Below are 13 crystals that contain oxygen with their effective electron mass and formation energy. All values were calculated with OFR2 using VASP.

| crystal | electron mass (mₑ) | formation energy (eV/atom) |
|---|---|---|
| Ba2TaAsO6 (Fm-3m) | 0.652 | −2.5771 |
| LaLuAl2O6 (P4/mmm) | 0.503 | −3.3131 |
| K2O (rutile) | 0.363 | −1.0001 |
| SnSiO4 (R3m) | 0.546 | −1.9617 |
| Hf2SiGeO8 (I-4m2) | 0.558 | −2.9741 |
| Ti2N2O (Cmc2_1) | 0.938 | −1.9938 |
| LiTa2AgO6 (R3) | 1.010 | −2.4081 |
| YScV2O8 (I-4) | 2.191 | −3.0552 |
| HfGeO4 (I4_1/amd) | 0.451 | −2.6897 |
| NbGaO4 (P2/c) | 1.071 | −2.4405 |
| Nb2GaInO8 (P2) | 1.316 | −2.3988 |
| AlGaAg2O4 (P-6m2) | 0.438 | −1.6857 |
| Sr2CaO3 (P-3m1) | 0.524 | −2.8729 |

Sorting by formation energy does not bring the effective electron mass into any clear order.